## Calculated density, formation energy and mean nearest-neighbour distance of crystals that contain silicon

Calculations with PET-MAD-S 1.6 in UPET 0.3.1 give the density, formation energy and mean nearest-neighbour distance of 9 crystals that contain silicon, collected in the table.

\begin{tabular}{lrrrr}
\hline
crystal & structure & density (g/cm³) & formation energy (eV/atom) & mean nearest-neighbour distance (Å) \\
\hline
NaSi & C2/c & 1.815 & -0.07 & 2.6728 \\
CaSi2 & CdI2 type & 2.500 & -0.41 & 2.6034 \\
Si7Ge5 & Cm & 3.657 & 0.02 & 2.3781 \\
HfSi5N8 & Pm & 4.486 & -1.26 & 1.7477 \\
BaSiGe & I4\_1md & 4.896 & -0.49 & 2.7080 \\
SiGeSn6 & P-4m2 & 5.315 & 0.07 & 2.7096 \\
HfSi2N4 & Cc & 6.465 & -1.31 & 1.7566 \\
Hf2Ti3SiCN3 & Imm2 & 7.532 & -1.31 & 2.1560 \\
Mo2SiGe3 & Amm2 & 8.320 & -0.16 & 2.6334 \\
\hline
\end{tabular}

In most cases, the formation energy is higher where the mean nearest-neighbour distance is larger. BaSiGe departs from this trend: its mean nearest-neighbour distance of 2.7080 Å exceeds the 2.3781 Å of Si7Ge5, yet its formation energy of −0.49 eV/atom is lower than the 0.02 eV/atom of Si7Ge5.